The table below lists the electron affinity, ionisation energy, minimum direct gap and mean nearest-neighbour distance of 9 sheets that contain boron. All values were calculated with r2SCAN in VASP 6.6.1.

| crystal | electron affinity (eV) | ionisation energy (eV) | minimum direct gap (eV) | mean nearest-neighbour distance (Å) |
|---|---|---|---|---|
| BSb | 4.209 | 4.661 | 0.45 | 2.15 |
| BP | 4.155 | 5.253 | 1.10 | 1.85 |
| BAs | 4.106 | 5.089 | 0.98 | 1.94 |
| AlBSb2 | 4.087 | 4.996 | 1.24 | 2.26 |
| B2AsN | 3.857 | 5.404 | 1.55 | 1.59 |
| AlBP2 | 3.523 | 5.438 | 2.08 | 1.96 |
| AlBAs2 | 3.482 | 5.298 | 1.87 | 2.05 |
| B3P2N | 3.336 | 4.515 | 1.18 | 1.59 |
| AlBN2 | 1.631 | 5.527 | 3.90 | 1.53 |

- The electron affinity and the minimum direct gap tended to move in opposite directions: where the electron affinity was larger, the minimum direct gap was usually smaller.
- A comparison of B2AsN and B3P2N gave a contrary result: B2AsN had a larger electron affinity (3.857 eV, against 3.336 eV for B3P2N), but its minimum direct gap was larger (1.55 eV, against 1.18 eV).
- Of the crystals in the table, BSb had the largest electron affinity, at 4.209 eV, and AlBN2 the smallest, at 1.631 eV.
- Averaged over the 3 crystals that contain nitrogen, the electron affinity was 2.941 eV, compared with 3.927 eV for the remaining crystals.